## Crystals of two elements: Fermi velocity and density of states near the Fermi level

The table lists the Fermi velocity and density of states near the Fermi level of 16 crystals of two elements, calculated with WC in Elk 10.4.9. Before these calculations, the crystal structures had been relaxed with PBE. Mean atomic masses come from the formulas, not from the calculations.

| crystal | structure | mean Fermi velocity (×10⁵ m/s) | DOS within 0.2 eV of the Fermi level (states/eV per atom) | mean atomic mass (u) |
|---|---|---|---|---|
| MnPd3 | Cu3Au type | 3.346 | 1.0 | 94 |
| TiCd | P4/nmm | 3.572 | 0.6 | 80 |
| ZrHf | CsCl type | 3.754 | 1.8 | 135 |
| TaGe | P6_3/mmc | 3.766 | 0.9 | 127 |
| RuW3 | P2/m | 4.420 | 0.9 | 163 |
| SrCd | CsCl type | 5.529 | 0.7 | 100 |
| IrRu | P4/mmm | 6.714 | 0.9 | 147 |
| InTe | CsCl type | 7.134 | 0.7 | 121 |
| HgTe | CsCl type | 7.481 | 0.8 | 164 |
| GePb | zinc blende | 8.098 | 0.2 | 140 |
| GaAs | NiAs type | 8.106 | 0.5 | 72 |
| Li3In | Fm-3m | 8.420 | 0.4 | 34 |
| GeSn | Fmmm | 8.799 | 0.4 | 96 |
| PbBi | P4/mmm | 11.005 | 0.5 | 208 |
| Ga2Au | antifluorite | 11.228 | 0.3 | 112 |
| CuSn | P4/mmm | 11.937 | 0.4 | 91 |

In most cases, a crystal with a higher density of states near the Fermi level has a lower Fermi velocity. IrRu and TiCd are an exception. With 0.9 states/eV per atom against 0.6 states/eV per atom, IrRu has the higher density of states near the Fermi level, yet its Fermi velocity of 6.714 ×10⁵ m/s is higher than the 3.572 ×10⁵ m/s of TiCd. The highest Fermi velocity belongs to CuSn at 11.937 ×10⁵ m/s, the lowest Fermi velocity to MnPd3 at 3.346 ×10⁵ m/s.